# Calculated ionisation energy, electron affinity and band gap of films with (10-10) faces that contain nitrogen

Below are the ionisation energy, electron affinity and band gap of 16 films with (10-10) faces that contain nitrogen. All values were calculated with HSE06@PBE in GPAW 26.7.0. The structures had been relaxed beforehand with PBEsol.

```
crystal,crystal structure,film,ionisation energy (eV),electron affinity (eV),band gap (eV)
InN(10-10),–,"12 Å, In at the surface",5.827,5.13,0.701
Ga3As2N(10-10),–,"10 Å, N at the surface",5.179,4.70,0.484
AlIn5N6(10-10),P31m,15.6 Å,6.042,4.69,1.354
Ga2InN3(10-10),–,"8 Å, In at the surface",5.554,4.27,1.281
AlGa3In2N6(10-10),P31m,4.9 Å,5.969,4.11,1.854
ZrCdN2(10-10),R-3m,3.8 Å,5.078,4.06,1.016
Al2InN3(10-10),–,"8 Å, In at the surface",5.602,4.03,1.567
GaN(10-10),wurtzite,5.5 Å,6.617,3.52,3.099
Ga4BN5(10-10),–,"14 Å, B at the surface",6.710,3.52,3.195
AlGa5N6(10-10),P31m,14.3 Å,6.806,3.40,3.410
AlGa4N5(10-10),–,"14 Å, Al at the surface",6.318,3.30,3.017
AlN(10-10),wurtzite,13.5 Å,6.586,2.62,3.969
Al5GaN6(10-10),P31m,14.1 Å,6.771,2.53,4.244
BN(10-10),wurtzite,13.2 Å,7.303,1.99,5.308
Li3N(10-10),P6/mmm,12.5 Å,3.624,1.76,1.861
Ca2HN(10-10),P-3m1,6.0 Å,4.254,1.30,2.954
```

The electron affinity ranged from 1.30 eV for Ca2HN(10-10) to 5.13 eV for InN(10-10). On the whole, the band gap fell as the electron affinity rose, though not in every case.

This did not hold for AlGa5N6(10-10) and Li3N(10-10). AlGa5N6(10-10) had a larger electron affinity (3.40 eV, against 1.76 eV for Li3N(10-10)), and yet its band gap was larger: 3.410 eV against 1.861 eV. Another pair that did not follow the tendency was AlN(10-10) and Ca2HN(10-10). AlN(10-10) had the larger electron affinity (2.62 eV versus 1.30 eV), but its band gap was larger, at 3.969 eV against 2.954 eV.